**Calculated mean nearest-neighbour distance and minimum direct gap of crystals that contain potassium**

The table lists mean nearest-neighbour distance and minimum direct gap for 10 crystals that contain potassium, calculated with r2SCAN+D3(BJ)-ATM in the unnamed plane-wave code. The mean atomic mass is not a calculated result. It follows from the chemical formula.

\begin{tabular}{lrrrr}
\hline
crystal & structure & mean nearest-neighbour distance (Å) & mean atomic mass (u) & minimum direct gap (eV) \\
\hline
KMgF3 & cubic perovskite & 2.15 & 24.08 & 8.690 \\
K2NaAlF6 & Fm-3m & 2.06 & 24.22 & 8.276 \\
KSi2BO6 & P2\_12\_12\_1 & 1.65 & 20.21 & 6.304 \\
KCaCO3F & P-6m2 & 1.76 & 22.60 & 5.003 \\
KLaHf2O6 & P4/mmm & 2.21 & 63.10 & 4.197 \\
K2O & antifluorite & 2.74 & 31.40 & 2.860 \\
K2TaNbO6 & Pm & 2.10 & 44.80 & 2.713 \\
K2S3 & Cmc2\_1 & 2.51 & 34.88 & 1.654 \\
KBa4P3O & I4/mcm & 2.66 & 77.48 & 1.636 \\
K2TaBiO6 & Fm-3m & 2.17 & 56.41 & 1.245 \\
\hline
\end{tabular}

Mean atomic mass and mean nearest-neighbour distance tend to move together here. Crystals with a higher mean atomic mass mostly show a larger mean nearest-neighbour distance. KLaHf2O6 and K2O do not follow this tendency. KLaHf2O6 has the higher mean atomic mass (63.10 u against 31.40 u), but its mean nearest-neighbour distance is smaller (2.21 Å against 2.74 Å). Of all entries, K2O shows the largest mean nearest-neighbour distance (2.74 Å) and KSi2BO6 the smallest (1.65 Å). Limitation: calculations like these say nothing about whether every crystal listed can be made. Several exist only on paper.